# Volume per atom, density of states near the Fermi level, Fermi velocity and density of crystals of space group R-3m that contain carbon

This table contains 7 crystals of space group R-3m that contain carbon. Their volume per atom, density of states near the Fermi level, Fermi velocity and density were computed with r2SCAN-L in VASP 6.6.1.

| crystal | volume per atom (Å³) | DOS within 0.2 eV of the Fermi level (states/eV per atom) | mean Fermi velocity (×10⁵ m/s) | density (g/cm³) |
|---|---|---|---|---|
| HfTaC2 | 11.8 | 0.28 | 7.40 | 13.5 |
| ZrTaC2 | 12.0 | 0.29 | 7.21 | 10.2 |
| TaNbC2 | 11.3 | 0.35 | 7.18 | 11.0 |
| ZrNbC2 | 12.1 | 0.33 | 6.21 | 7.1 |
| TiNbC2 | 10.7 | 0.32 | 6.05 | 6.4 |
| TaVC2 | 10.2 | 0.43 | 4.65 | 10.5 |
| NbVC2 | 10.2 | 0.46 | 4.58 | 6.9 |

Among the crystals listed, NbVC2 has the highest density of states near the Fermi level, at 0.46 states/eV per atom, and HfTaC2 the lowest, at 0.28 states/eV per atom. A higher density of states near the Fermi level is in general accompanied by a lower Fermi velocity. The tendency is not followed by TaNbC2 and TiNbC2. Although the density of states near the Fermi level of TaNbC2 is higher (0.35 states/eV per atom against 0.32 states/eV per atom), its Fermi velocity is higher than that of TiNbC2 (7.18 ×10⁵ m/s against 6.05 ×10⁵ m/s).